This table records the formation energy, band gap, mean nearest-neighbour distance and density calculated for 18 crystals that contain yttrium. CP2K was used with PBE throughout. Calculations with PBE usually give band gaps smaller than those measured. As is usual for PBE, the calculated volumes tend to be slightly larger than measured ones, so the densities are slightly low. Not all of the crystals here are known to be makeable. Calculations of this kind did not decide this, and some exist only on paper.

```
crystal	formation energy (eV/atom)	band gap (eV)	mean nearest-neighbour distance (Å)	density (g/cm³)
Y2Si2O7 (C2/m)	-3.21	4.9	1.7562	3.91
LuYH6O6 (P-6)	-1.94	3.9	1.1752	4.99
La3YZr4O14 (R-3m)	-3.48	3.7	2.1604	5.78
LuYAl2O6 (P-3m1)	-3.22	3.5	1.9428	5.82
YTaO4 (P2_1/c)	-3.27	2.8	2.0131	6.99
Y3Ge6N11 (P4bm)	-0.49	2.6	1.9225	5.07
YGa2InO6 (P-3m1)	-2.16	1.6	2.0230	5.85
YGaN2 (Cm)	-0.91	1.5	2.0409	5.36
YScInN3 (Imm2)	-1.12	1.2	2.3119	6.09
YSc4Al2InN8 (Pm)	-1.37	0.8	2.1644	4.98
YN (P6_3/mmc)	-1.70	0.7	2.3259	4.94
YB2C2 (P4/mbm)	-0.49	0.0	1.7548	4.36
Y4Te2Se (R-3m)	-1.25	0.0	3.0088	5.62
YZrTaV (Pmm2)	0.46	0.0	2.8957	8.10
KYPt2Sb2 (Pmm2)	-0.61	0.0	2.8320	8.57
Y4P2O3 (P-6m2)	-2.44	0.0	2.4295	4.67
LaYTi2O6 (P4/mmm)	-3.05	0.0	2.1124	5.77
YAlInAs3 (I4mm)	-0.52	0.0	2.7295	5.52
```

In most cases, a larger mean nearest-neighbour distance went with a smaller band gap. La3YZr4O14 and YB2C2 went against this. With a mean nearest-neighbour distance of 2.1604 Å, La3YZr4O14 exceeded YB2C2, at 1.7548 Å, yet the band gap of La3YZr4O14 was 3.7 eV and thus larger than the 0.0 eV of YB2C2.